These 14 films that contain lithium are listed with their work function and density of states near the Fermi level, which we calculated with PBE in CP2K. Structure relaxation was done first, with PBEsol, and the values here build on those structures.

| crystal | crystal structure | film | work function (eV) | DOS within 0.2 eV of the Fermi level (states/eV per atom) |
|---|---|---|---|---|
| LiSc5Al3(10-10) | – | 13 Å, Li at the surface | 3.89 | 1.121 |
| LiFe6Ge4(0001) | R-3m | 6.4 Å | 4.90 | 0.732 |
| Li2Hf3Ru5(110) | – | 11 Å, Li at the surface | 3.91 | 0.709 |
| LiNiSeS(11-20) | P3m1 | 5.2 Å | 4.85 | 0.700 |
| LiZn(110) | CsCl type | 4.3 Å | 3.00 | 0.556 |
| LiInAgPd(110) | F-43m | 6.8 Å | 4.18 | 0.538 |
| Li2GaRh(110) | F-43m | 4.2 Å | 3.41 | 0.455 |
| LiTiS2(10-10) | P-3m1 | 8.8 Å | 4.76 | 0.438 |
| Li2GaPt(110) | F-43m | 6.3 Å | 3.71 | 0.423 |
| LiIn(110) | – | 10 Å, Li at the surface | 3.34 | 0.416 |
| LiOsO3(11-20) | R-3c | 7.6 Å | 5.31 | 0.371 |
| Li2GaIr(110) | F-43m | 10.5 Å | 3.86 | 0.329 |
| Li2Au5(100) | C2/m | 14.0 Å | 4.61 | 0.272 |
| LiNb2O5(010) | Pmmn | 12.1 Å | 3.26 | 0.220 |

The density of states near the Fermi level spans from LiNb2O5(010), at 0.220 states/eV per atom, to LiSc5Al3(10-10), at 1.121 states/eV per atom. Sorting by work function does not put the density of states near the Fermi level in any recognisable order. LiSc5Al3(10-10) and Li2Hf3Ru5(110) match in work function, 3.89 eV to 3.91 eV, yet differ clearly in density of states near the Fermi level, 1.121 states/eV per atom to 0.709 states/eV per atom.